Data for crystals that contain silicon: Young's modulus and mean nearest-neighbour distance

The table below lists the Young's modulus and mean nearest-neighbour distance of 20 crystals that contain silicon, as I calculated them with GFN1-xTB in tblite.

| crystal | structure | Young's modulus (GPa) | mean nearest-neighbour distance (Å) |
|---|---|---|---|
| SiGe4Sn2Pb | Pm | 58.32 | 2.5523 |
| Si5GeSn2 | R3m | 75.04 | 2.4472 |
| Si5Ge4PbC2 | Cm | 114.88 | 2.1666 |
| Si10GeSn5 | P2 | 70.78 | 2.4605 |
| SiGe | zinc blende | 99.84 | 2.4678 |
| Si7Ge2Sn7 | P3m1 | 46.86 | 2.5477 |
| Si3Ge2Sn5 | R3m | 54.39 | 2.5296 |
| ZrSi4GeN8 | P1 | 118.37 | 1.7754 |
| Si2Sn | I4_1/amd | 82.94 | 2.4605 |
| Si14GeSn | P-4m2 | 106.75 | 2.4271 |
| HfSi4GeN8 | I-4 | 163.29 | 1.7803 |
| Si2Ge4SnPb | Cm | 74.71 | 2.5005 |
| HfSi4PbN8 | R3m | 228.45 | 1.9103 |
| SiGe8Sn | Cm | 84.51 | 2.4901 |
| Si2CN4 | P2_1/m | 286.94 | 1.5910 |
| Si3Ge3PbC | Pmm2 | 98.62 | 2.2202 |
| Si5SnC2 | Amm2 | 102.25 | 2.0992 |
| Si21Ge2Sn | Cmm2 | 84.32 | 2.4141 |
| SiSn4 | R-3m | 20.20 | 2.6862 |
| Si5Sn | C2/m | 97.09 | 2.4225 |

The mean nearest-neighbour distance and the Young's modulus tend to move in opposite directions, with some exceptions. The tendency does not hold for SiGe and Si21Ge2Sn. The mean nearest-neighbour distance of SiGe is larger (2.4678 Å against 2.4141 Å), but its Young's modulus (99.84 GPa) is higher than that of Si21Ge2Sn (84.32 GPa).